## Calculated minimum optical phonon frequency and elastic constant C11 of crystals that contain carbon

The following table gives calculated values of minimum optical phonon frequency and elastic constant C11 for 13 crystals that contain carbon. All values were obtained with PET-MAD-S 1.6 in UPET 0.3.1.

```
crystal            min. optical phonon at Γ (cm⁻¹)  C11 (GPa)
Ba2Na2CS (P-6m2)                            −65.13       59.4
Ca2Y2Sb2C (P-6m2)                            70.22       73.5
K2Sn2CS (P3m1)                               33.33       80.3
Si2Ge3Sn2C (R3m)                             41.59      133.0
In2CS (P3m1)                                 71.56      142.4
Ti4AlInC2 (P-6m2)                            87.05      279.9
TiNbC (R3m)                                 217.66      299.7
Zr3Nb3C2N4 (P4mm)                            69.58      375.5
NbVCO (P3m1)                                156.26      403.5
Ta4NbC5 (R-3m)                               75.01      421.3
Si4SnC5 (I-4m2)                             141.43      440.7
Ti3V2CN4 (R3m)                              129.73      456.1
Nb2MoCN2 (P3m1)                             160.90      503.4
```

In general, the elastic constant C11 increases with the minimum optical phonon frequency, although the correspondence is not strict. One departure concerns TiNbC and Ti3V2CN4. With a minimum optical phonon frequency of 217.66 cm⁻¹, TiNbC exceeds Ti3V2CN4 (129.73 cm⁻¹), while its elastic constant C11, at 299.7 GPa, is lower than that of Ti3V2CN4, at 456.1 GPa. Ca2Y2Sb2C and Zr3Nb3C2N4 have nearly the same minimum optical phonon frequency, 70.22 cm⁻¹ and 69.58 cm⁻¹, yet clearly different values of elastic constant C11, 73.5 GPa and 375.5 GPa. The table follows the common practice of reporting imaginary phonon frequencies as negative values. A structure with one or more of these is not stable in the form considered.